**Table of minimum direct gaps for crystals of four elements**

The table lists the minimum direct gaps of 13 crystals of four elements, calculated with LDA in GPAW. Relaxation of the crystal structures had been done with PBEsol before the present calculations. Only the mean atomic mass comes from the formula. It is not an outcome of the calculations.

\begin{tabular}{lrr}
\hline
crystal & mean atomic mass (u) & minimum direct gap (eV) \\
\hline
YNbPb2O6 (Amm2) & 69 & 2.993 \\
Mg2HgTe2Se (P3m1) & 97 & 0.340 \\
Li2Ga2TeSe3 (C2) & 65 & 1.864 \\
SrLi2SiO4 (P3\_121) & 24 & 4.881 \\
Ba2TaBiO6 (Fm-3m) & 76 & 2.483 \\
Tl2SnAs2S6 (P-3) & 79 & 1.073 \\
HfSi2SnO8 (P3m1) & 40 & 2.932 \\
TiSnPb2O6 (I4mm) & 68 & 2.603 \\
Cs2NbCuSe4 (Fddd) & 92 & 2.004 \\
Ba2TiPbO6 (P4/mmm) & 63 & 0.400 \\
Si2GeSnO8 (Cmm2) & 31 & 2.367 \\
CaMgC2O6 (R-3) & 18 & 5.390 \\
MgZnW2O8 (P2) & 49 & 3.083 \\
\hline
\end{tabular}

- With 5.390 eV, CaMgC2O6 has the largest minimum direct gap of all, while the minimum direct gap of Mg2HgTe2Se, 0.340 eV, is the smallest in the table.
- The minimum direct gap and the mean atomic mass mostly move in opposite directions: crystals with a larger minimum direct gap usually show a lower mean atomic mass.
- The tendency does not hold for YNbPb2O6 and Si2GeSnO8. Although YNbPb2O6 has a larger minimum direct gap (2.993 eV, compared with 2.367 eV), its mean atomic mass is higher: 69 u against 31 u.
- A mean minimum direct gap of 3.015 eV is found for the 9 crystals that contain oxygen, compared with 1.320 eV for the rest.